### Comparison of defect formation energy and density of states near the Fermi level across point defects in crystals that contain aluminium

The table lists the defect formation energy and density of states near the Fermi level of 14 point defects in crystals that contain aluminium, calculated with r2SCAN in GPAW.

| crystal | crystal structure | defect | defect formation energy (eV) | DOS within 0.4 eV of the Fermi level (states/eV per atom) |
|---|---|---|---|---|
| Al2Ni | CdI2 type | H interstitial, cell of 28 atoms | 0.3 | 0.4 |
| Al4CuRu | I422 | Ru-on-Cu antisite, cell of 24 atoms | -0.3 | 0.5 |
| La3Al11 | Immm | La vacancy (site 2 of 2), cell of 27 atoms | 3.4 | 0.3 |
| AlRu | CsCl type | Ru vacancy, cell of 31 atoms | 0.2 | 0.7 |
| Nb3Al | Pm-3n | Al vacancy, cell of 31 atoms | 4.1 | 1.2 |
| TiAl2 | I4_1/amd | Ti vacancy, cell of 23 atoms | 2.3 | 0.4 |
| Al4Bi2SbP | P3m1 | Sb vacancy, cell of 31 atoms | 3.4 | 0.2 |
| Al4PN3 | P3m1 | P-on-Al antisite (site 4 of 4), cell of 32 atoms | 0.7 | 0.0 |
| AlGaCu | half-Heusler | Cu-on-Ga antisite, cell of 24 atoms | 0.6 | 0.3 |
| AlMoB | Cmcm | B vacancy, cell of 29 atoms | 1.2 | 0.2 |
| Al2Pt | antifluorite | Pt vacancy, cell of 23 atoms | 4.0 | 0.4 |
| Al3CoCuIr | P4mm | Co-on-Al antisite (next to 6 Al, 4 Co and 4 Ir), cell of 24 atoms | 1.7 | 0.3 |
| Al2Cu | antifluorite | Al-on-Cu antisite, cell of 24 atoms | 0.7 | 0.3 |
| AlRh3 | P6_3/mmc | Al-on-Rh antisite, cell of 24 atoms | 0.7 | 0.8 |

The density of states near the Fermi level and the defect formation energy show no evident connection here. Of all entries, the Al vacancy in Nb3Al has the highest defect formation energy, at 4.1 eV. The Ru-on-Cu antisite in Al4CuRu has the lowest, at -0.3 eV. The energies refer to neutral defects, with the pure elements as the source and sink of atoms.